Films that contain aluminium: calculated work function and density of states near the Fermi level

Using CP2K, I obtained the work function and density of states near the Fermi level of 17 films that contain aluminium at the LDA level. These calculated values are listed in the table. For the geometries, I used structures relaxed beforehand with a different method, PBE.

```
crystal          crystal structure    film  work function (eV)  DOS within 0.2 eV of the Fermi level (states/eV per atom)
Zr2Al(101)                  I4/mcm  16.9 Å                 3.9                                                       1.14
AlFe(110)                CsCl type   4.1 Å                 4.5                                                       0.92
TiAl4(001)                    Immm  14.0 Å                 4.7                                                       0.84
ZrAl3(100)                  I4/mmm   4.0 Å                 4.1                                                       0.65
TiAl3(100)                  I4/mmm  11.5 Å                 4.4                                                       0.64
Al2CoNi(110)                P4/mmm   6.1 Å                 4.9                                                       0.62
AlInBi2(11-20)                R-3m   8.5 Å                 4.5                                                       0.58
Al2CoAg(110)                P4/mmm   8.2 Å                 4.9                                                       0.50
AlIn6(100)                    C2/m  17.5 Å                 4.1                                                       0.49
Al4Ni(10-11)                  R-3m   9.8 Å                 4.1                                                       0.46
AlNiCu(110)           half-Heusler   3.9 Å                 4.7                                                       0.45
Al3Ni2(10-10)                P-3m1  10.5 Å                 4.6                                                       0.43
LaAlGe(110)                 I4_1md   6.2 Å                 3.6                                                       0.43
Al3Ag(010)                    P2/c  11.5 Å                 4.4                                                       0.37
Al2Cu(110)                    Immm  11.3 Å                 4.2                                                       0.36
CaAl2Si2(11-20)              P-3m1   6.2 Å                 4.3                                                       0.28
AlCu(001)                     C2/m  13.0 Å                 4.7                                                       0.26
```

The densities of states near the Fermi level and work functions in the table do not vary together in any evident manner.